**The volume per atom and band gap of crystals that contain silicon**

The table lists the volume per atom and band gap of 10 crystals that contain silicon, all calculated with PBEsol+U in the unnamed code.

| crystal | structure | volume per atom (Å³) | band gap (eV) |
|---|---|---|---|
| SiO2 | P4_2/mnm | 7.9 | 5.35 |
| SiO2 | rutile | 7.9 | 5.35 |
| ZrSiO4 | F-43m | 23.3 | 5.03 |
| HfSiO4 | F-43m | 23.0 | 4.90 |
| TiSiO4 | F-43m | 20.7 | 4.23 |
| SiGeO4 | Cmmm | 8.6 | 3.05 |
| SnSiO4 | F-43m | 22.4 | 2.97 |
| SnSiO4 | Cmmm | 9.9 | 2.11 |
| TiSiO4 | Cmmm | 9.1 | 1.43 |
| ZrSiO4 | Cmmm | 10.3 | 1.38 |

Sorting by volume per atom leaves the band gap without a recognisable pattern. Along TiSiO4 (F-43m) 20.7 Å³, ZrSiO4 (F-43m) 23.3 Å³, HfSiO4 23.0 Å³, where a single element moves down its group, the volume per atom follows no monotonic course.